Calculations with SevenNet-l3i5 in SevenNet give the formation energy and volume per atom of 7 crystals of three elements, collected in the table. The mean atomic mass requires no calculation, as the formula determines it.

```
crystal	mean atomic mass (u)	formation energy (eV/atom)	volume per atom (Å³)
NaTi2O4 (Pnma)	26.1	-2.756	10.753
Hf4CN3 (Pm-3m)	96.0	-1.637	11.879
HfSi2N4 (Cc)	41.5	-1.145	10.908
FeRu2Si (Heusler)	71.5	-0.386	12.934
Cu3Pd3Si2 (Pmmm)	70.8	-0.299	13.250
AgSbSe2 (P3m1)	96.9	-0.105	31.435
Ru6GePb (P-6m2)	110.8	0.332	15.200
```

A higher formation energy mostly goes with a larger volume per atom. The trend does not hold for HfSi2N4 and Hf4CN3. Although the formation energy of HfSi2N4 is higher (−1.145 eV/atom versus −1.637 eV/atom), its volume per atom, 10.908 Å³, is smaller than that of Hf4CN3, 11.879 Å³.